# Films with (100) faces: density of states near the Fermi level and work function

Density of states near the Fermi level and work function were calculated for 15 films with (100) faces with PBE in Quantum ESPRESSO 7.5 and are collected below.

<table>
<tr><th>crystal</th><th>crystal structure</th><th>film</th><th>DOS within 0.2 eV of the Fermi level (states/eV per atom)</th><th>work function (eV)</th></tr>
<tr><td>Pd3Pt2(100)</td><td>C2/m</td><td>12.1 Å</td><td>2.013</td><td>5.113</td></tr>
<tr><td>Pt3Ge2(100)</td><td>Cmcm</td><td>5.3 Å</td><td>0.519</td><td>5.058</td></tr>
<tr><td>MnCoB2(100)</td><td>Pmn2_1</td><td>9.1 Å</td><td>0.518</td><td>4.957</td></tr>
<tr><td>WSi2(100)</td><td>I4/mmm</td><td>9.7 Å</td><td>0.527</td><td>4.907</td></tr>
<tr><td>NiPtGe2(100)</td><td>Pmn2_1</td><td>3.6 Å</td><td>0.430</td><td>4.894</td></tr>
<tr><td>Ni2Rh3(100)</td><td>C2/m</td><td>7.5 Å</td><td>1.817</td><td>4.803</td></tr>
<tr><td>Fe5Ni(100)</td><td>Cmmm</td><td>4.0 Å</td><td>0.899</td><td>4.660</td></tr>
<tr><td>Ti5C2N3(100)</td><td>C2/m</td><td>4.4 Å</td><td>0.765</td><td>4.428</td></tr>
<tr><td>FeCoNi(100)</td><td>Imm2</td><td>6.2 Å</td><td>1.176</td><td>4.311</td></tr>
<tr><td>AlNi3Si2(100)</td><td>–</td><td>8 Å, Al at the surface</td><td>0.573</td><td>4.165</td></tr>
<tr><td>NiMo(100)</td><td>P4/nmm</td><td>11.0 Å</td><td>0.983</td><td>4.087</td></tr>
<tr><td>TaW(100)</td><td>–</td><td>8 Å, Ta at the surface</td><td>1.038</td><td>3.972</td></tr>
<tr><td>HfWO4(100)</td><td>I-4m2</td><td>4.0 Å</td><td>0.532</td><td>3.792</td></tr>
<tr><td>TiW(100)</td><td>P2_1/m</td><td>5.5 Å</td><td>1.402</td><td>3.511</td></tr>
<tr><td>TiSi(100)</td><td>–</td><td>10 Å, Si at the surface</td><td>0.580</td><td>2.987</td></tr>
</table>

In this set, density of states near the Fermi level does not follow work function in any clear way.